### Computed mean nearest-neighbour distance and surface energy for a set of films with (100) faces that contain cobalt

Listed below are mean nearest-neighbour distance and surface energy for 11 films with (100) faces that contain cobalt. None of the values is measured, since all come from MEAM calculations in LAMMPS.

\begin{tabular}{lrrrr}
\hline
crystal & crystal structure & film & mean nearest-neighbour distance (Å) & surface energy (J/m²) \\
\hline
Al2CoNi(100) & P2\_1 & 9.2 Å & 2.375 & 1.526 \\
FeCo(100) & Cmmm & 5.6 Å & 2.392 & 2.450 \\
VCo3(100) & I4/mmm & 5.2 Å & 2.394 & 2.441 \\
Fe2Co(100) & Fmmm & 7.0 Å & 2.422 & 2.392 \\
Co2Cu(100) & I4/mmm & 6.4 Å & 2.430 & 1.855 \\
CoNi6(100) & C2/m & 9.9 Å & 2.446 & 1.886 \\
FeCoNi(100) & C2/m & 6.0 Å & 2.459 & 1.838 \\
CoNi2(100) & C2/m & 18.0 Å & 2.476 & 1.700 \\
CoCu2(100) & I4/mmm & 6.1 Å & 2.476 & 1.590 \\
CoPd(100) & Pmmn & 4.0 Å & 2.491 & 1.974 \\
Co4Pd3(100) & C2/m & 5.2 Å & 2.536 & 2.195 \\
\hline
\end{tabular}

The mean nearest-neighbour distance varies without a clear dependence on the surface energy. At 2.536 Å, the mean nearest-neighbour distance of Co4Pd3(100) is the largest in the set. At 2.375 Å, that of Al2CoNi(100) is the smallest.